**Volume per atom and density of crystals that contain indium**

We calculated the volume per atom and density for 14 crystals that contain indium, using PBE in VASP, and collected the results in the table that follows. PBE usually gives volumes slightly larger than measured, and so densities that are slightly too low.

```
crystal       structure  volume per atom (Å³)  density (g/cm³)
GaInBSb3             Cm                 27.52             5.64
GaIn2             P-62m                 24.78             6.69
BaSrIn4Bi4        P-3m1                 38.51             6.55
Al3In5P4N4         P3m1                 18.86             4.59
In2TeS           Pmn2_1                 31.09             5.20
Ga5In3SbAsP6         Cm                 24.31             4.59
Ga2In4As4PN        C222                 24.50             5.33
GaIn3N4            P3m1                 15.02             6.50
InCuSn             P3m1                 22.09             7.44
GaIn3Bi4             Cm                 38.50             6.74
In3Cu7               C2                 15.16             8.65
AlIn2BSb4         P-4m2                 29.85             5.25
In5Bi3              R3m                 30.90             8.07
Na7InO4            Cmmm                 17.85             2.63
```

BaSrIn4Bi4 comes out with the largest volume per atom in the table, 38.51 Å³, while GaIn3N4 has the smallest, 15.02 Å³. Knowing the volume per atom of a crystal here doesn't tell you much about its density, since the two aren't related in any obvious way. It helps to remember that density is the mean atomic mass over the volume per atom, and if the mass is in u and the volume in Å³, a factor of 1.6605 turns the result into g/cm³. Of the crystals here, 3 contain bismuth. Their mean volume per atom is 35.97 Å³, against 22.82 Å³ for the others. In2TeS and In5Bi3 have nearly the same volume per atom, 31.09 Å³ and 30.90 Å³, yet their densities are clearly apart, at 5.20 g/cm³ and 8.07 g/cm³.